The table lists the density, lattice parameter a and band gap of 6 crystals of space group R3m that contain arsenic, calculated with RPBE in VASP. The mean atomic mass column is derived from the formula, not from the calculations.

| crystal | density (g/cm³) | a (Å) | band gap (eV) | mean atomic mass (u) |
|---|---|---|---|---|
| Ga2SbAs | 5.0 | 4.2811 | 0.00 | 84.03 |
| In2SbAs | 5.2 | 4.5904 | 0.00 | 106.58 |
| AlInAs2 | 4.5 | 4.2472 | 0.32 | 72.91 |
| Al2SbAs | 3.8 | 4.2630 | 0.38 | 62.66 |
| AlBAsN | 4.1 | 3.2922 | 0.42 | 31.68 |
| B2SbAs | 5.5 | 3.6012 | 0.77 | 54.58 |

In terms of lattice parameter a, In2SbAs comes top with 4.5904 Å and AlBAsN bottom with 3.2922 Å. The mean atomic mass and the lattice parameter a tend to go up and down together across the table. Compare Al2SbAs and AlInAs2: the lattice parameter a is larger for Al2SbAs (4.2630 Å as opposed to 4.2472 Å), yet the mean atomic mass of Al2SbAs is lower, at 62.66 u against 72.91 u. Along the series B2SbAs 3.6012 Å, Al2SbAs 4.2630 Å, Ga2SbAs 4.2811 Å, In2SbAs 4.5904 Å, in which one element is replaced by the next down its group, the lattice parameter a rises at each step.